## Volume per atom and density of crystals that contain bismuth

We start from a table of 18 crystals that contain bismuth. The columns give the volume per atom and density, which were obtained from PET-OMat-S calculations run in UPET. Unlike the other columns, the mean atomic mass was not calculated with the method above but worked out from the formula.

| crystal | structure | volume per atom (Å³) | density (g/cm³) | mean atomic mass (u) |
|---|---|---|---|---|
| AgAu2Bi | P-6m2 | 23.7 | 12.430 | 177.7 |
| CePtBi | half-Heusler | 27.0 | 11.174 | 181.4 |
| Nd2GaAu2Bi | P-6m2 | 25.1 | 10.591 | 160.2 |
| RuBiO3 | cubic perovskite | 12.6 | 9.456 | 71.6 |
| CoBiO3 | P4mm | 11.6 | 9.014 | 63.2 |
| TiRuBi2O6 | C2/m | 12.9 | 8.563 | 66.3 |
| TlMo2BiO6 | Pmm2 | 14.0 | 8.340 | 70.1 |
| Mn2BiSb | P-6m2 | 22.0 | 8.316 | 110.2 |
| ScBiN2 | C2/m | 14.3 | 8.161 | 70.5 |
| ZnBi | Pbca | 28.3 | 8.057 | 137.2 |
| SrTiNi2Bi2 | R3m | 23.1 | 8.049 | 111.8 |
| AlInBi2 | R-3m | 29.0 | 8.001 | 139.9 |
| La2TiBiO6 | Fm-3m | 14.9 | 7.005 | 63.1 |
| GaBi | zinc blende | 33.9 | 6.828 | 139.4 |
| Ge2BiSbTe5 | Cm | 33.3 | 6.171 | 123.8 |
| Ga3BiSbP | Imm2 | 27.8 | 5.676 | 95.1 |
| NbSi2BiO8 | I-4m2 | 11.9 | 5.636 | 40.5 |
| Ba3Mg2Bi3 | P-4m2 | 40.1 | 5.635 | 135.9 |

Of all the crystals listed, Ba3Mg2Bi3 has the largest volume per atom, 40.1 Å³, while CoBiO3 has the smallest, 11.6 Å³. There is a clear tendency here: where the mean atomic mass is higher, the volume per atom is usually larger too. An exception appears with AgAu2Bi and Ge2BiSbTe5. Although AgAu2Bi has the higher mean atomic mass (177.7 u against 123.8 u), its volume per atom of 23.7 Å³ is smaller than the 33.3 Å³ of Ge2BiSbTe5. Likewise, compare CePtBi with Ba3Mg2Bi3. Although CePtBi has the higher mean atomic mass of the two (181.4 u against 135.9 u), its volume per atom is smaller (27.0 Å³ against 40.1 Å³). If we pick out the 6 crystals that contain oxygen, their mean volume per atom is 13.0 Å³, compared with 27.3 Å³ for the remaining ones. ZnBi and Ba3Mg2Bi3 have almost equal mean atomic mass, 137.2 u and 135.9 u. Their volume per atom, however, is quite different, 28.3 Å³ for ZnBi and 40.1 Å³ for Ba3Mg2Bi3. Some of the crystals in this list exist only on paper. Calculations of this kind do not settle whether all of them can be made.